Density of states near the Fermi level, volume per atom and density of crystals that contain nitrogen

Here we look at 11 crystals that contain nitrogen. The table shows their density of states near the Fermi level, volume per atom and density. We calculated these values with PBEsol, using VASP. The column with the mean atomic mass needs no calculation. You can get it from the formula alone.

```
crystal,structure,mean atomic mass (u),DOS within 0.2 eV of the Fermi level (states/eV per atom),volume per atom (Å³),density (g/cm³)
Co8SiN,P-42m,51.36,1.04,11.28,7.6
VMo2N3,P-6,47.48,0.83,10.05,7.8
Y3N2,R-3m,58.95,0.65,17.99,5.4
HfTiSiN,R3m,67.11,0.55,13.51,8.2
HfTaCrN3,Imm2,75.58,0.41,10.20,12.3
Ta6CN2,C2/m,125.08,0.38,13.36,15.6
La3Ni2B2N3,I4/mmm,59.78,0.38,13.69,7.3
Ga3As2N5,I-4m2,42.90,0.34,12.90,5.5
Sr2N,R-3m,63.08,0.33,28.68,3.7
AlBSbN,Cm,43.39,0.28,15.61,4.6
GaBSbN,Pmm2,54.08,0.18,16.75,5.4
```

- Which crystal has the largest volume per atom? The answer is Sr2N, with 28.68 Å³. The smallest volume per atom is found for VMo2N3, with 10.05 Å³.
- There is a tendency in the table. Crystals with a larger volume per atom generally show a lower density. It holds for most crystals, but not necessarily for all.
- Here is one exception. The volume per atom of Ta6CN2 is 13.36 Å³, and that of VMo2N3 is 10.05 Å³. So Ta6CN2 has the larger volume per atom. But the density of Ta6CN2 is higher: 15.6 g/cm³, compared with 7.8 g/cm³ for VMo2N3.
- Density depends on two things. One is the mean atomic mass. The other is the volume per atom. For Ta6CN2, the volume per atom is larger than for VMo2N3. But the mean atomic mass is also larger, 125.08 u against 47.48 u. That larger mass is why Ta6CN2 is the denser crystal.